Comparing crystals that contain iodine by formation energy, band gap and volume per atom

Below you will find 17 crystals that contain iodine. Their formation energy, band gap and volume per atom were calculated with r2SCAN+rVV10, and VASP 6.6.1 was the program used.

```
crystal            formation energy (eV/atom)  band gap (eV)  volume per atom (Å³)
La2GeI2 (R-3m)                         -1.656          0.592                 37.66
FeCoPI (Pmm2)                           0.095          0.000                 18.57
ScPbPI2 (P-6m2)                        -0.714          1.034                 39.38
Na2PdI6 (I4/mmm)                       -0.879          0.000                 35.95
PdIClO8 (R3)                           -0.011          0.000                 14.11
MoPI (P6_3mc)                          -0.097          0.000                 21.01
NiIClO8 (R3)                           -0.283          2.122                 13.52
Cr2SeI2O (Pmm2)                        -0.967          0.230                 24.35
Al2IN (P-6m2)                          -0.344          0.000                 20.65
Ga2TeI2O (Pmm2)                        -0.652          0.000                 25.25
GeBi2Sb2I2 (R-3m)                      -0.212          0.177                 33.35
SbTeI (P3m1)                           -0.394          1.012                 36.54
ScAgI4 (P2/m)                          -1.282          1.116                 35.12
SnPbI4 (R-3m)                          -0.900          2.219                 41.63
H2SeC6S2I2 (P-1)                        0.218          0.000                 17.49
PtIClO8 (R3)                            0.054          0.406                 14.18
Mg3ICl5 (P31m)                         -2.068          5.421                 24.83
```

The largest volume per atom belongs to SnPbI4, at 41.63 Å³. At the other end sits NiIClO8, whose volume per atom of 13.52 Å³ is the smallest in the table. Next, compare formation energy and volume per atom. In this table, a higher formation energy usually goes along with a smaller volume per atom.

Not every pair follows it. Compare ScPbPI2 and Mg3ICl5: the formation energy of ScPbPI2 is -0.714 eV/atom, that of Mg3ICl5 is -2.068 eV/atom, but for the volume per atom we find 39.38 Å³ for ScPbPI2 and 24.83 Å³ for Mg3ICl5, so the volume per atom of ScPbPI2 is larger. Splitting the table into two groups helps. Those that contain chlorine, 4 crystals in all, average 16.66 Å³ in volume per atom, compared with 29.77 Å³ for the rest.